### Results for crystals of space group Cm: formation energy and mean nearest-neighbour distance

We computed formation energy and mean nearest-neighbour distance with PBEsol in the unnamed plane-wave code for 15 crystals of space group Cm, and the table gives the results.

\begin{tabular}{lrr}
\hline
crystal & formation energy (eV/atom) & mean nearest-neighbour distance (Å) \\
\hline
Si2Ge3C7 & 0.6526 & 1.732 \\
SnGeSiC & 0.3633 & 2.155 \\
Si3C & 0.3403 & 1.981 \\
Ge5Sn7 & 0.0699 & 2.615 \\
Ga2HgSn & 0.0303 & 2.757 \\
AlIn5As2N4 & -0.0451 & 2.146 \\
In4B2AsP5 & -0.0715 & 2.180 \\
AlGaIn2Sb4 & -0.0862 & 2.696 \\
InGe2Sb3Te4Se4 & -0.1089 & 2.735 \\
In3Au2PdSn6 & -0.1172 & 2.801 \\
Nb3Co6PtW3 & -0.1864 & 2.467 \\
Co3Ni3Sn4Te2S2 & -0.2581 & 2.345 \\
HfNbC & -0.6028 & 2.195 \\
Hf6Co3NiSi6 & -0.9194 & 2.424 \\
Sc2AlBN4 & -1.2376 & 1.761 \\
\hline
\end{tabular}

Of all entries, Si2Ge3C7 has the highest formation energy, at 0.6526 eV/atom, and Sc2AlBN4 the lowest, at −1.2376 eV/atom. Knowing the formation energy of a crystal here tells you little about its mean nearest-neighbour distance. Taking the 4 crystals that contain germanium on their own gives a mean formation energy of 0.2442 eV/atom, against −0.2867 eV/atom for the others.